# Crystals that contain tin: effective electron masses

Tabulated are calculated effective electron masses (LDA, PySCF 2.15.1) for 7 crystals that contain tin. The underlying crystal structures were obtained by relaxation with PBE+D3(BJ). Mean atomic masses derive from the chemical formulas, not from the calculations.

```
crystal,structure,mean atomic mass (u),electron mass (mₑ)
PtSnS4,P-3m1,74,0.380
Sn2SeS3,P-3m1,69,0.379
Sn3Se5S,P3m1,87,0.258
SnSeS,P3m1,77,0.294
Sn3Se2S4,Cm,71,0.315
Sn3Se4S2,R3,82,0.273
SnS2,P6_3mc,61,0.336
```

Mean atomic mass and effective electron mass tend to move in opposite directions across the table. One departure: PtSnS4 exceeds SnS2 in mean atomic mass (74 u against 61 u), while its effective electron mass of 0.380 mₑ is larger than the 0.336 mₑ of SnS2. Among these crystals, PtSnS4 shows the largest effective electron mass and Sn3Se5S the smallest, with 0.380 mₑ and 0.258 mₑ.